All values in the table were calculated with PBEsol using VASP 6.6.1. They cover the work function and density of states near the Fermi level of 12 films that contain niobium. All calculations start from structures previously relaxed with PBE.

<table>
<tr><th>crystal</th><th>crystal structure</th><th>film</th><th>work function (eV)</th><th>DOS within 0.2 eV of the Fermi level (states/eV per atom)</th></tr>
<tr><td>NbInC2(0001)</td><td>–</td><td>9 Å, In at the surface</td><td>3.72</td><td>0.18</td></tr>
<tr><td>TaNb5P6(010)</td><td>Imm2</td><td>15.1 Å</td><td>4.67</td><td>0.43</td></tr>
<tr><td>NbW2Si6(110)</td><td>C2/m</td><td>8.6 Å</td><td>4.80</td><td>0.44</td></tr>
<tr><td>NbN(11-20)</td><td>WC type</td><td>8.9 Å</td><td>4.14</td><td>0.56</td></tr>
<tr><td>Ta2NbGe6(001)</td><td>C222</td><td>13.6 Å</td><td>4.47</td><td>0.66</td></tr>
<tr><td>Zr2Nb3N5(11-20)</td><td>–</td><td>8 Å, Zr at the surface</td><td>3.65</td><td>0.66</td></tr>
<tr><td>ScNb2VB4(010)</td><td>Amm2</td><td>8.3 Å</td><td>3.84</td><td>0.71</td></tr>
<tr><td>Ta4Nb2C3(10-10)</td><td>–</td><td>8 Å, Nb at the surface</td><td>3.33</td><td>0.78</td></tr>
<tr><td>TaNbN(100)</td><td>P4/nmm</td><td>4.7 Å</td><td>3.86</td><td>0.81</td></tr>
<tr><td>Nb3Ga2(100)</td><td>P4/mbm</td><td>6.9 Å</td><td>4.26</td><td>0.91</td></tr>
<tr><td>NbW(010)</td><td>Cmme</td><td>4.6 Å</td><td>4.61</td><td>1.20</td></tr>
<tr><td>Hf2Nb(11-20)</td><td>–</td><td>10 Å, Nb at the surface</td><td>4.00</td><td>1.76</td></tr>
</table>

NbW2Si6(110) has the largest work function in the table (4.80 eV), and Ta4Nb2C3(10-10) has the smallest work function (3.33 eV). In this set, knowing the work function gives no useful indication of the density of states near the Fermi level.